For 18 crystals of space group I4mm, the table gives the elastic constant C44, maximum zone-centre phonon frequency without LO shift and Young's modulus as calculated with SevenNet-l3i5 in SevenNet 0.13.0.

```
crystal,C44 (GPa),"max. phonon at Γ, no LO shift (cm⁻¹)",Young's modulus (GPa)
HfTa3NbC5,125.44,625.76,411
Zr2NbCN2,96.86,567.21,318
Nb2VCN2,68.54,663.73,303
TaNb2CN2,68.28,570.40,285
WSiGe,108.77,411.11,247
HfNb2V2N5,39.67,650.68,230
AlGaInN3,75.74,664.35,192
TiWGe,81.26,251.35,189
TaNb3Ge4Sn2Sb2,66.32,283.95,157
Al4CoNiRh2,73.18,358.72,143
KLaIrO4,35.18,561.19,127
CeNi2SiGe,49.17,326.91,122
VWGe,59.38,222.63,119
NaLaIrO4,27.21,618.48,112
LaTiAgO4,25.37,671.14,100
NbVMo,22.23,192.88,82
Zr4Ti4ZnAg3,35.96,205.25,73
Al4CoNiAg2,28.73,299.72,60
```

- We find the highest Young's modulus for HfTa3NbC5, at 411 GPa, and the lowest Young's modulus for Al4CoNiAg2, at 60 GPa.
- On the whole, the crystals with the higher elastic constant C44 also have the higher Young's modulus.
- TiWGe and TaNb2CN2 break the tendency. The elastic constant C44 is higher for TiWGe (81.26 GPa, against 68.28 GPa), while the Young's modulus is lower for TiWGe (189 GPa, against 285 GPa).
- The 4 crystals that contain carbon have a mean Young's modulus of 329 GPa, while the others average 140 GPa.